Here we collect 18 crystals of space group R3m that contain arsenic together with their formation energy and mean nearest-neighbour distance. Every value was calculated with MACE-MPA-0, using MACE 0.3.16.

| crystal | formation energy (eV/atom) | mean nearest-neighbour distance (Å) |
|---|---|---|
| SbAs | −0.020 | 2.73 |
| ZnSiAs2 | −0.101 | 2.39 |
| Ga2AsN | −0.137 | 2.12 |
| In4As3P | −0.238 | 2.64 |
| Al2In3SbAs4 | −0.244 | 2.59 |
| ZnHgAsBr | −0.252 | 2.55 |
| Ga4InSbAs4 | −0.262 | 2.52 |
| MgSnAs2 | −0.269 | 2.62 |
| AlIn3As4 | −0.280 | 2.60 |
| AlGaIn2As4 | −0.300 | 2.53 |
| Al2In2As3P | −0.336 | 2.51 |
| Ga4As3P | −0.365 | 2.44 |
| Cs4ZnAsP | −0.394 | 3.03 |
| Al2Ga3As4P | −0.417 | 2.45 |
| Al7As6P | −0.502 | 2.45 |
| Al4As3P | −0.514 | 2.44 |
| Al8AsP7 | −0.613 | 2.38 |
| LiGaAsI | −0.673 | 2.56 |

We find no clear connection between the mean nearest-neighbour distance and the formation energy of these crystals. Consider the series Al4As3P −0.514 eV/atom, Ga4As3P −0.365 eV/atom, In4As3P −0.238 eV/atom. Here one element is replaced by the next one down its group, and each time the formation energy increases.

Calculations of this kind do not tell us whether all of these crystals can actually be made. Some of them exist only on paper.